This table brings together 11 crystals of space group P-4m2 that contain selenium and reports their longitudinal speed of sound and lattice parameter a, which we compute with PET-OMAD-S in UPET.

```
crystal,longitudinal speed of sound (km/s),a (Å)
Hg2TeSe,2.785,4.478
Cd2TeSe,3.311,4.446
MgHgSe2,3.355,4.298
CsKMgSe2,3.358,4.827
ZnHgSe2,3.467,4.132
In3CuSb2Se2,3.548,4.426
In3AgAs2Se2,3.709,4.279
Cd2SeS,3.766,4.209
Zn4Te3Se,3.820,4.223
MgZnSe2,4.304,4.076
Zn2SeS,4.772,3.886
```

On the whole, the lattice parameter a falls as the longitudinal speed of sound rises: where the longitudinal speed of sound is higher, the lattice parameter a is mostly smaller. One exception involves CsKMgSe2 and Cd2TeSe. Although CsKMgSe2 has the higher longitudinal speed of sound, with 3.358 km/s against 3.311 km/s, its lattice parameter a of 4.827 Å is larger than that of Cd2TeSe, 4.446 Å. A mean lattice parameter a of 4.079 Å characterizes the 4 crystals that contain zinc, while the remaining crystals average 4.423 Å.